Calculations with B3LYP in VASP give the minimum direct gaps of 6 crystals with the spinel structure. The table collects the results. Each structure had first been relaxed with a different method, PBEsol. The mean atomic mass in the table was not computed. It is fixed by the chemical formula.

| crystal | mean atomic mass (u) | minimum direct gap (eV) |
|---|---|---|
| Ga2CdS4 | 54.30 | 3.070 |
| Al2CdS4 | 42.09 | 4.018 |
| MgRh2O4 | 42.02 | 3.443 |
| In2CdS4 | 67.18 | 2.716 |
| MgIn2O4 | 45.42 | 3.934 |
| MgSc2O4 | 25.46 | 5.984 |

The minimum direct gap spans a range from 2.716 eV for In2CdS4 to 5.984 eV for MgSc2O4. The mean atomic mass and the minimum direct gap tend to move in opposite directions. Where the mean atomic mass is higher, the minimum direct gap is mostly smaller.

Al2CdS4 is an exception. Its mean atomic mass is higher than that of MgRh2O4 (42.09 u against 42.02 u). Yet its minimum direct gap, 4.018 eV, is larger than that of MgRh2O4, 3.443 eV. The 3 crystals that contain sulfur have a mean minimum direct gap of 3.268 eV. For the others, the mean is 4.454 eV.